For 8 sulfur-doped crystals that contain fluorine, the table gives the maximum atomic spin moment and maximum gap near the Fermi level that PBE calculations in Quantum ESPRESSO yield.

```
crystal    crystal structure                                                              defect  max. spin moment of an atom (μB)  max. gap near the Fermi level (eV)
Ca3PbF8                Pm-3m                                           S-doped, cell of 24 atoms                              0.38                                3.76
MgHgF4                  Cmmm  S-doped, −0.8% biaxial strain in the (100) plane, cell of 24 atoms                              0.50                                1.11
MgF2                P4_2/mnm  S-doped, +1.5% biaxial strain in the (001) plane, cell of 24 atoms                              0.50                                3.51
CaF2                fluorite                                           S-doped, cell of 24 atoms                              0.58                                4.31
NaBiF4                  R-3m                                           S-doped, cell of 24 atoms                              0.66                                3.37
Pb2BrClF2               P4mm                                           S-doped, cell of 24 atoms                              0.70                                2.14
CrF3                    R-3c                                           S-doped, cell of 32 atoms                              2.40                                0.83
MnCoF4                  Cmm2                                           S-doped, cell of 24 atoms                              4.20                                0.51
```

- In most cases, a crystal with a larger maximum gap near the Fermi level shows a smaller maximum atomic spin moment.
- Compare S-doped NaBiF4 with S-doped MgHgF4: the maximum gap near the Fermi level is 3.37 eV for S-doped NaBiF4 and 1.11 eV for S-doped MgHgF4, while the maximum atomic spin moment is 0.66 μB and 0.50 μB. So the crystal with the larger maximum gap near the Fermi level here has the larger maximum atomic spin moment.
- The maximum gap near the Fermi level ranges from 0.51 eV for S-doped MnCoF4 to 4.31 eV for S-doped CaF2.